### Table of density of states near the Fermi level, mean nearest-neighbour distance and Fermi velocity for crystals of three elements

Calculated density of states near the Fermi level, mean nearest-neighbour distance and Fermi velocity of 7 crystals of three elements. Method r2SCAN, program VASP 6.6.1.

```
crystal     structure  DOS within 0.2 eV of the Fermi level (states/eV per atom)  mean nearest-neighbour distance (Å)  mean Fermi velocity (×10⁵ m/s)
MgAgBi   half-Heusler                                                      0.179                                 2.89                           8.270
HfTiN2          P-6m2                                                      0.277                                 2.18                           4.080
InPbSe2        P4/mmm                                                      0.298                                 3.02                           6.323
HfTi2N           Cmmm                                                      0.418                                 2.11                           3.780
AgInTe2        P4/mmm                                                      0.437                                 2.98                           7.750
SrNiO2         P4/mmm                                                      0.467                                 2.09                           2.928
Y2NiIr        Heusler                                                      0.529                                 2.94                           6.192
```

InPbSe2 tops the table in mean nearest-neighbour distance with 3.02 Å, and SrNiO2 comes last with 2.09 Å. Crystals with a higher Fermi velocity mostly have a larger mean nearest-neighbour distance. MgAgBi and InPbSe2 go against this. MgAgBi has the higher Fermi velocity (8.270 ×10⁵ m/s against 6.323 ×10⁵ m/s) but a smaller mean nearest-neighbour distance (2.89 Å against 3.02 Å).